## Table of lattice parameter b and density for crystals of space group Amm2 that contain selenium

Calculations with r2SCAN+rVV10 in VASP gave lattice parameter b and density for 8 crystals of space group Amm2 that contain selenium, as tabulated below.

| crystal | b (Å) | density (g/cm³) |
|---|---|---|
| Y3BiSe2O4 | 5.4120 | 6.6 |
| SnPbSe2 | 4.2706 | 7.3 |
| Pb2SeS | 4.2127 | 8.0 |
| SnPbSeS | 4.2015 | 6.9 |
| Sn2SeS | 4.1712 | 5.7 |
| Ge2SeS | 3.9336 | 5.0 |
| Cd2SeS | 3.8062 | 6.0 |
| Zn2SeS | 3.5490 | 5.1 |

The highest density in the table belongs to Pb2SeS at 8.0 g/cm³, the lowest to Ge2SeS at 5.0 g/cm³. In most pairs of crystals, the one with the larger lattice parameter b also has the higher density. An exception: Y3BiSe2O4 has a lattice parameter b of 5.4120 Å against 4.2127 Å for Pb2SeS, so the larger value, but a density of 6.6 g/cm³ against 8.0 g/cm³, which is lower. In the series Ge2SeS 5.0 g/cm³, Sn2SeS 5.7 g/cm³, Pb2SeS 8.0 g/cm³, only one element changes, and density increases at every step. The 3 crystals that contain lead have a mean density of 7.4 g/cm³. The others average 5.7 g/cm³. The lattice parameter b of Pb2SeS is 4.2127 Å, close to 4.1712 Å for Sn2SeS. Their density values, 8.0 g/cm³ and 5.7 g/cm³, are clearly apart.